## Fermi velocity and volume per atom for crystals of space group Cmmm

The table lists Fermi velocity and volume per atom for 12 crystals of space group Cmmm, calculated with LDA in GPAW.

| crystal | mean Fermi velocity (×10⁵ m/s) | volume per atom (Å³) |
|---|---|---|
| LiAg3 | 10.5 | 15.5 |
| Cu3Ag | 10.0 | 12.4 |
| Ag3Pt | 8.1 | 15.6 |
| TaW3 | 7.7 | 15.7 |
| AlW | 7.4 | 14.8 |
| TaMo3 | 7.3 | 15.5 |
| WMo3 | 7.3 | 15.1 |
| TaW | 7.1 | 16.1 |
| TaGa | 5.8 | 15.8 |
| HfSi | 5.4 | 16.6 |
| NiCu3 | 4.8 | 10.7 |
| Cu3Rh | 4.0 | 11.7 |

Volume per atom: maximum 16.6 Å³ (HfSi), minimum 10.7 Å³ (NiCu3). For these crystals, Fermi velocity and volume per atom are not related in any evident way. Crystals that contain copper (3 of them) average 11.6 Å³ in volume per atom. The remaining crystals average 15.6 Å³.